For 12 crystals that contain sodium, the table gives the minimum direct gaps. These are calculated values, obtained with LAK in VASP. Before these calculations, the structures were relaxed with a different method, r2SCAN. The mean atomic mass is fixed by the composition, so it is given here without any calculation.

| crystal | structure | minimum direct gap (eV) | mean atomic mass (u) |
|---|---|---|---|
| NaBiO3 | R-3c | 0.7 | 56 |
| NaAuTe4 | P2/c | 1.1 | 122 |
| NaHf2BiO6 | Fm-3m | 1.6 | 68 |
| NaInSe2 | R-3m | 2.0 | 74 |
| NaRhO2 | R-3m | 2.1 | 39 |
| NaBiO2 | R-3m | 2.1 | 66 |
| Na3LiZn2S4 | Imm2 | 2.5 | 33 |
| Na3In2CoO6 | C2/m | 2.6 | 38 |
| Na2S | antifluorite | 3.3 | 26 |
| NaNbO3 | R3c | 3.5 | 33 |
| NaLiTa2O6 | Amm2 | 3.7 | 49 |
| NaHSeO4 | P2_1/c | 4.5 | 24 |

Of all the crystals in the table, NaHSeO4 has the largest minimum direct gap, 4.5 eV, and NaBiO3 the smallest, 0.7 eV. The minimum direct gap and the mean atomic mass tend to move in opposite directions: crystals with a larger minimum direct gap usually have a lower mean atomic mass. NaLiTa2O6 and Na3LiZn2S4 go against this. Although NaLiTa2O6 has the larger minimum direct gap of the two (3.7 eV and 2.5 eV), its mean atomic mass of 49 u is higher than the 33 u of Na3LiZn2S4. A further exception is found for NaInSe2 and NaBiO3. The minimum direct gap of NaInSe2 is larger (2.0 eV against 0.7 eV), but its mean atomic mass of 74 u is higher than the 56 u of NaBiO3. The 3 crystals that contain bismuth have a mean minimum direct gap of 1.5 eV, the others one of 2.8 eV.

These calculations say nothing about whether each crystal can be made. Several are known only on paper.